Crystals that contain beryllium compared by band gap, volume per atom and density

Using SIESTA 5.4.2, the band gap, volume per atom and density of 9 crystals that contain beryllium were calculated with RPBE. The results are set out in the table below. The column for mean atomic mass is included for comparison. It is fixed by the formula rather than obtained from the calculations.

```
crystal,structure,mean atomic mass (u),band gap (eV),volume per atom (Å³),density (g/cm³)
ZnBe3Se3S,R3m,45,2.9,18.431,4.1
ZnBe2Cd3Se5S,P3m1,71,0.8,24.772,4.7
ZnBe3TeSe2S,Cm,51,1.9,20.041,4.2
ZnBe3Te3S,R3m,63,2.1,22.892,4.6
BeCdSeS,P3m1,58,1.1,22.166,4.4
Be2HgS3,P6_3mc,52,1.1,18.270,4.8
Be2Cu,cubic Laves,27,0.0,9.239,4.9
BeCd3Se2S2,P3m1,71,1.2,25.293,4.7
Zn3Be3Se5S,P3m1,54,2.1,20.319,4.4
```

Looking down the column for density, we find the highest value for Be2Cu (4.9 g/cm³) and the lowest for ZnBe3Se3S (4.1 g/cm³). There is a tendency for density and band gap to run in opposite directions: a higher density generally comes with a smaller band gap. Not every pair fits, however. For ZnBe3Te3S and ZnBe3TeSe2S the density is 4.6 g/cm³ and 4.2 g/cm³, and the band gap is 2.1 eV and 1.9 eV, so the higher density here goes with the larger band gap. If we separate the 6 crystals that contain selenium from the rest, we find a mean density of 4.4 g/cm³ for them and of 4.8 g/cm³ for the others.

Volumes calculated with RPBE tend to be slightly larger than measured ones, which makes the densities slightly too low.